Crystals of four elements, with calculated mean nearest-neighbour distance, formation energy and density

This entry gives mean nearest-neighbour distance, formation energy and density for 9 crystals of four elements. The values come from PBEsol calculations in VASP. The column for mean atomic mass is not computed. It is taken from the chemical formula.

```
crystal	structure	mean nearest-neighbour distance (Å)	formation energy (eV/atom)	mean atomic mass (u)	density (g/cm³)
TiSi8SnC10	R3m	1.90	-0.0612	25.57	3.8
Al2Ga2Sb3P	Amm2	2.52	-0.1458	73.71	4.6
Sr2FeTeO6	C2/m	2.02	-1.8363	45.47	4.9
AlGa3As2N2	Pm	2.07	-0.3745	51.75	5.3
Ga3In3As2N4	Cm	2.10	-0.0345	63.29	6.3
TiTaAl3Co3	R-3m	2.63	-0.2643	60.82	7.7
Mn6GaInN2	P4/mmm	2.04	-0.3464	54.22	8.3
CoPtSiGe	P4mm	2.36	-0.3724	88.68	11.0
CuAuPdSn	P3m1	2.53	-0.0088	121.41	11.1
```

Density ranges from 3.8 g/cm³ for TiSi8SnC10 to 11.1 g/cm³ for CuAuPdSn. There is a tendency here. Crystals with a higher density usually have a higher mean atomic mass.

Mn6GaInN2 goes against this: its density is higher than that of Al2Ga2Sb3P (8.3 g/cm³ against 4.6 g/cm³), yet its mean atomic mass is lower (54.22 u against 73.71 u). Al2Ga2Sb3P is less dense than Mn6GaInN2 although its atoms are heavier. The reason is that they take up more room: 26.606 Å³ per atom against 10.831 Å³.